**The effective electron mass and minimum direct gap of crystals that contain aluminium**

For 19 crystals that contain aluminium, the effective electron mass and minimum direct gap come from calculations with PBE in VASP 6.6.1. The table collects them.

| crystal | structure | electron mass (mₑ) | minimum direct gap (eV) |
|---|---|---|---|
| Rb6AlGaO6 | Cm | 0.375 | 2.440 |
| LaAl2GaO6 | R3 | 0.373 | 3.797 |
| Sc3Al3In2N8 | Cm | 0.294 | 1.898 |
| AlIn3P4 | P3m1 | 0.086 | 0.929 |
| Y2AlInN4 | Cm | 0.195 | 1.399 |
| Al3PN2 | Cmc2_1 | 0.388 | 2.610 |
| YAlO3 | cubic perovskite | 0.467 | 3.445 |
| YScAlN3 | P2_1 | 0.879 | 2.312 |
| YAlO3 | P3m1 | 0.393 | 2.885 |
| LuAl3O6 | R3 | 0.376 | 4.992 |
| Al2GaSbAs2 | I-4m2 | 0.061 | 0.745 |
| Sc3AlN4 | Pm | 0.602 | 1.677 |
| AlB3N4 | R3m | 0.464 | 3.982 |
| AlIn6P7 | R3m | 0.060 | 0.667 |
| AlGa5N6 | R3 | 0.186 | 2.087 |
| Al5GaIn2N8 | P3m1 | 0.234 | 0.916 |
| YScAl2N4 | Pmm2 | 0.368 | 0.963 |
| Al3In2As5 | R3m | 0.048 | 0.533 |
| AlGa2In3P6 | Cm | 0.100 | 0.839 |

The minimum direct gap and the effective electron mass tend to rise together. A larger minimum direct gap usually comes with a larger effective electron mass. LaAl2GaO6 and Sc3AlN4 break the tendency. With 3.797 eV, LaAl2GaO6 has a larger minimum direct gap than Sc3AlN4, which has 1.677 eV. Yet the effective electron mass of LaAl2GaO6, 0.373 mₑ, is smaller than that of Sc3AlN4, 0.602 mₑ. Likewise, LuAl3O6 and YScAlN3 run against the tendency. For LuAl3O6, the minimum direct gap is 4.992 eV and the effective electron mass is 0.376 mₑ. For YScAlN3, the values are 2.312 eV and 0.879 mₑ. So LuAl3O6 has the larger minimum direct gap but the smaller effective electron mass. Of the crystals in the table, 5 contain oxygen. They average 3.512 eV in minimum direct gap. The remaining crystals average 1.540 eV.